**Formation energy, density and volume per atom for a set of crystals of space group Fm-3m**

This section reports the formation energy, density and volume per atom of 8 crystals of space group Fm-3m. The values were computed at the PBE level using Quantum ESPRESSO. The column of mean atomic masses is derived from the formula, not from the calculations. Volumes calculated with PBE are usually slightly larger than measured. This makes the densities slightly too low.

| crystal | formation energy (eV/atom) | mean atomic mass (u) | density (g/cm³) | volume per atom (Å³) |
|---|---|---|---|---|
| BaSrRu2O6 | -1.74 | 52.3 | 6.8 | 12.857 |
| Cs2TeCl6 | -1.36 | 67.3 | 3.2 | 35.400 |
| LiPb2IO6 | -0.97 | 64.4 | 8.1 | 13.222 |
| K2NiF6 | -2.23 | 27.9 | 2.9 | 15.782 |
| Ba2TlReO6 | -1.94 | 76.1 | 7.1 | 17.687 |
| Ba3Ca | 0.03 | 113.0 | 3.3 | 57.303 |
| Cs2TlFeF6 | -2.43 | 64.0 | 5.1 | 20.653 |
| Cs2AuPtH6 | -0.18 | 66.4 | 6.5 | 16.928 |

A larger volume per atom usually goes together with a higher mean atomic mass in this table. The tendency does not hold for Cs2TlFeF6 and Cs2AuPtH6: Cs2TlFeF6 has the larger volume per atom, 20.653 Å³ against 16.928 Å³, but a lower mean atomic mass, 64.0 u against 66.4 u. The 3 crystals that contain oxygen have a mean volume per atom of 14.589 Å³. For the others, the mean is 29.213 Å³.